Here we have 10 crystals of space group Immm. Their formation energy and volume per atom were computed with MACE-MPA-0, using MACE.

<table>
<tr><th>crystal</th><th>formation energy (eV/atom)</th><th>volume per atom (Å³)</th></tr>
<tr><td>V3B4</td><td>-0.82</td><td>8.6</td></tr>
<tr><td>Sr2Cu3O5</td><td>-1.58</td><td>12.7</td></tr>
<tr><td>YScB4</td><td>-0.68</td><td>10.9</td></tr>
<tr><td>Sr2PbO3</td><td>-2.09</td><td>18.2</td></tr>
<tr><td>CoNi2Si6</td><td>-0.42</td><td>13.2</td></tr>
<tr><td>TiTa2C3</td><td>-0.78</td><td>10.8</td></tr>
<tr><td>Ba3LaPb2</td><td>-0.44</td><td>43.9</td></tr>
<tr><td>Y2ScSb3</td><td>-1.07</td><td>28.5</td></tr>
<tr><td>AlSb</td><td>0.07</td><td>23.2</td></tr>
<tr><td>CoW2B2</td><td>-0.48</td><td>10.4</td></tr>
</table>

At one end of the formation energy range we find AlSb with 0.07 eV/atom, and at the other end Sr2PbO3 with -2.09 eV/atom. Knowing the volume per atom of a crystal here tells you little about its formation energy.